## The mean nearest-neighbour distance and density of states near the Fermi level of crystals with the cubic Laves structure from calculation

Using VASP, I obtained the mean nearest-neighbour distance and density of states near the Fermi level of 7 crystals with the cubic Laves structure at the TPSS level. These calculated values are listed in the table. The mean atomic mass is given for reference and comes from the chemical formula, not from any calculation.

```
crystal,mean nearest-neighbour distance (Å),DOS within 0.2 eV of the Fermi level (states/eV per atom),mean atomic mass (u)
TiV2,2.64,2.6,49.92
HfV2,2.71,2.2,93.46
ZrV2,2.73,1.9,64.37
CaPt2,2.87,0.7,143.41
CaGa2,2.95,0.5,59.84
CaAl2,2.98,0.5,31.35
Au2Bi,2.99,0.2,200.97
```

On the whole, the density of states near the Fermi level falls as the mean nearest-neighbour distance rises: where the mean nearest-neighbour distance is larger, the density of states near the Fermi level is mostly lower. Along TiV2 2.64 Å, ZrV2 2.73 Å, HfV2 2.71 Å, where one element descends its group, the mean nearest-neighbour distance follows no single direction.